# Table of shear modulus, density of states near the Fermi level, volume per atom and bulk modulus for crystals of two elements

Below are 12 crystals of two elements with their shear modulus, density of states near the Fermi level, volume per atom and bulk modulus. The values come from LDA calculations run in the unnamed code.

\begin{tabular}{lrrrrr}
\hline
crystal & structure & shear modulus (GPa) & DOS within 0.2 eV of the Fermi level (states/eV per atom) & volume per atom (Å³) & bulk modulus (GPa) \\
\hline
TaN & P-62m & 204 & 0.09 & 11.0 & 345.8 \\
TaN & wurtzite & 70 & 0.21 & 12.5 & 276.3 \\
TaP & P-62m & 58 & 0.35 & 17.2 & 177.4 \\
TaC & P6\_3/mmc & 108 & 0.40 & 12.6 & 281.8 \\
AuPt & WC type & 58 & 0.50 & 15.7 & 244.8 \\
ThPt3 & Cu3Au type & 56 & 0.54 & 17.9 & 213.5 \\
WMo & Cmme & 144 & 0.56 & 15.2 & 312.6 \\
WN & wurtzite & 79 & 0.65 & 11.4 & 334.8 \\
AuPt & CsCl type & 36 & 0.69 & 15.7 & 243.2 \\
LiPt7 & Fm-3m & 101 & 1.13 & 14.3 & 272.2 \\
NbPt3 & Cu3Au type & 94 & 1.31 & 15.1 & 295.2 \\
MnMo & CsCl type & 69 & 1.47 & 12.6 & 303.4 \\
\hline
\end{tabular}

The density of states near the Fermi level ranges from 0.09 states/eV per atom for TaN (P-62m) to 1.47 states/eV per atom for MnMo. Between the density of states near the Fermi level and the shear modulus, this table shows no clear connection. Splitting the table helps here. The 4 crystals that contain tantalum have a mean density of states near the Fermi level of 0.26 states/eV per atom, the others one of 0.86 states/eV per atom.